**Calculated substitution energy, change in volume per atom and density of states near the Fermi level of point defects in crystals that contain indium**

In the table, 10 point defects in crystals that contain indium are listed together with their substitution energy, change in volume per atom and density of states near the Fermi level, obtained from r2SCAN calculations performed in the unnamed plane-wave code.

| crystal | crystal structure | defect | substitution energy (eV) | change in volume (%) | DOS within 0.4 eV of the Fermi level (states/eV per atom) |
|---|---|---|---|---|---|
| Ti2In5 | P4/mbm | Hf-doped, cell of 28 atoms | 0.01 | 1.09 | 0.61 |
| Zr3AlIn2 | P4/mmm | Tl-doped, cell of 24 atoms | 0.86 | 1.34 | 0.61 |
| InPd3 | I4/mmm | Pt-doped, cell of 32 atoms | 0.15 | 0.09 | 0.49 |
| Al3In | I4/mmm | Pb-doped, cell of 32 atoms | 0.94 | 3.23 | 0.41 |
| Sc6In2CN | Fm-3m | Ga-doped, cell of 40 atoms | 0.05 | −0.67 | 0.32 |
| Zr2InC | P6_3/mmc | Ge-doped, cell of 32 atoms | −0.12 | −1.24 | 0.29 |
| Ca2InN | Cmcm | O-doped, cell of 32 atoms | −4.49 | −1.20 | 0.21 |
| GaInSe3 | R32 | Si-doped, cell of 30 atoms | 1.30 | 0.10 | 0.17 |
| In2CO | P3m1 | Cl-doped, cell of 36 atoms | 2.19 | 3.69 | 0.14 |
| GaInSbAs | R3m | Ge-doped, cell of 28 atoms | 0.51 | −1.99 | 0.13 |

When the crystals are compared in pairs, the one with the higher substitution energy usually also has the larger change in volume per atom. This does not hold for Ge-doped GaInSbAs compared with Hf-doped Ti2In5. With a higher substitution energy, 0.51 eV versus 0.01 eV, Ge-doped GaInSbAs nonetheless has a smaller change in volume per atom, −1.99 % versus 1.09 %.

A further exception is found for Si-doped GaInSe3 and Tl-doped Zr3AlIn2: Si-doped GaInSe3 has the higher substitution energy (1.30 eV against 0.86 eV), yet its change in volume per atom is smaller than that of Tl-doped Zr3AlIn2 (0.10 % against 1.34 %). The smallest change in volume per atom was calculated for Ge-doped GaInSbAs, −1.99 %, whereas Cl-doped In2CO reaches the largest change in volume per atom in the set, 3.69 %. Energies are given for neutral defects, with the pure elements as reference for the exchanged atoms.